**Formation energy and net spin moment per atom of crystals of four elements: calculated values**

The table lists the formation energy and net spin moment per atom of 11 crystals of four elements, as calculated at the PBE+U level with VASP. Unlike the other quantities, the mean atomic mass follows from the composition alone and was not obtained from the calculations.

| crystal | structure | mean atomic mass (u) | formation energy (eV/atom) | net moment per atom (μB) |
|---|---|---|---|---|
| Cs2TlCoF6 | C2/m | 64 | -2.569 | 0.40 |
| RbCdFeF6 | Imma | 41 | -2.726 | 0.00 |
| BaSr2MnO5 | I4/mcm | 50 | -2.713 | 0.00 |
| Mg2V2NiO8 | Cmce | 26 | -2.476 | 0.15 |
| MnAg4AuO5 | Cmcm | 69 | -0.662 | 0.00 |
| V3FeO6F2 | Amm2 | 29 | -2.473 | 0.75 |
| K3VB2O6 | Pnnm | 24 | -2.465 | 0.17 |
| Gd2Al2Re3B4 | C2/c | 88 | -0.066 | 0.00 |
| Cr3In4FeO8 | R-3m | 50 | -1.750 | 0.25 |
| Cs2CrAg3O4 | Ibam | 71 | -1.024 | 0.20 |
| Ni4GeSnO8 | F-43m | 40 | -1.619 | 0.00 |

The 3 crystals that contain fluorine have a mean net spin moment per atom of 0.38 μB, while the mean for the others is 0.10 μB. Within this table, the net spin moment per atom shows no recognisable trend with the mean atomic mass.